For 10 calcium-doped crystals, the change in volume per atom, substitution energy and distance to the site's neighbours given below were obtained from MACE-MPA-0 calculations carried out in MACE.

\begin{tabular}{lrrrrr}
\hline
crystal & crystal structure & defect & change in volume (\%) & substitution energy (eV) & mean distance to neighbours (Å) \\
\hline
MgMnTe2 & P-4m2 & Ca-doped, cell of 32 atoms & 1.5 & -0.775 & 3.03 \\
LuScSi2O7 & C2 & Ca-doped, cell of 44 atoms & 2.2 & 2.253 & 2.36 \\
Y2ScInN4 & R-3m & Ca-doped, cell of 32 atoms & 1.5 & 2.108 & 2.45 \\
LaAgPb5 & P4/mmm & Ca-doped, cell of 28 atoms & 0.0 & 0.363 & 3.52 \\
Sr2HfO4 & Pbam & Ca-doped, cell of 28 atoms & -1.3 & -0.278 & 2.53 \\
KBa2AsBr2 & P-6m2 & Ca-doped, cell of 24 atoms & -2.3 & 0.276 & 3.38 \\
YSc2N3 & Immm & Ca-doped, cell of 30 atoms & 0.2 & 1.919 & 2.42 \\
ZrO2 & P4\_2/nmc & Ca-doped, cell of 48 atoms & 1.8 & 4.559 & 2.30 \\
ScAl3N4 & Cm & Ca-doped, cell of 32 atoms & 1.4 & 3.093 & 2.20 \\
SrRuO3 & Imma & Ca-doped, cell of 30 atoms & -0.9 & -0.034 & 2.40 \\
\hline
\end{tabular}

A higher substitution energy is, for most entries, accompanied by a smaller distance to the site's neighbours. Ca-doped LaAgPb5 and Ca-doped Sr2HfO4 run counter to this tendency. With 0.363 eV, Ca-doped LaAgPb5 has a higher substitution energy than Ca-doped Sr2HfO4 with -0.278 eV, but a larger distance to the site's neighbours: 3.52 Å compared with 2.53 Å.

Likewise, Ca-doped Y2ScInN4 combines a higher substitution energy than Ca-doped SrRuO3 (2.108 eV versus -0.034 eV) with a larger distance to the site's neighbours (2.45 Å versus 2.40 Å). Ca-doped LaAgPb5 and Ca-doped ScAl3N4 mark the two ends of the distance to the site's neighbours range, at 3.52 Å and 2.20 Å respectively. The mean distance to the site's neighbours is 2.36 Å for the 4 crystals that contain scandium and 2.86 Å for all other crystals in the table. Defect energies are for neutral defects, with atoms exchanged with the pure elements.